# Computed minimum direct gap and electron affinity in films that contain oxygen

For this exercise I calculated the minimum direct gap and electron affinity of 8 films that contain oxygen with PBEsol, running the unnamed code, and collected the results in the table below.

| crystal | crystal structure | film | minimum direct gap (eV) | electron affinity (eV) |
|---|---|---|---|---|
| ThHfAg2P2O2(100) | – | 8 Å, Hf at the surface | 0.35 | 3.774 |
| Cu2O(111) | Pn-3m | 9.8 Å | 0.56 | 4.286 |
| SnO2(0001) | P3_121 | 12.5 Å | 1.55 | 5.759 |
| GaBiO3(001) | Pcca | 14.9 Å | 1.90 | 3.007 |
| ThSO(100) | P4/nmm | 5.9 Å | 2.39 | 2.960 |
| TiZnO3(0001) | R-3 | 18.4 Å | 3.15 | 3.322 |
| BaMoO4(001) | I4_1/a | 6.3 Å | 3.98 | 2.776 |
| KClO3(010) | P2_1/m | 8.4 Å | 5.04 | 1.565 |

Crystals with a larger electron affinity mostly have a smaller minimum direct gap. There are exceptions, such as SnO2(0001) and ThHfAg2P2O2(100): SnO2(0001) has the larger electron affinity (5.759 eV against 3.774 eV), yet its minimum direct gap is larger (1.55 eV against 0.35 eV). The minimum direct gap ranges from 0.35 eV for ThHfAg2P2O2(100) up to 5.04 eV for KClO3(010).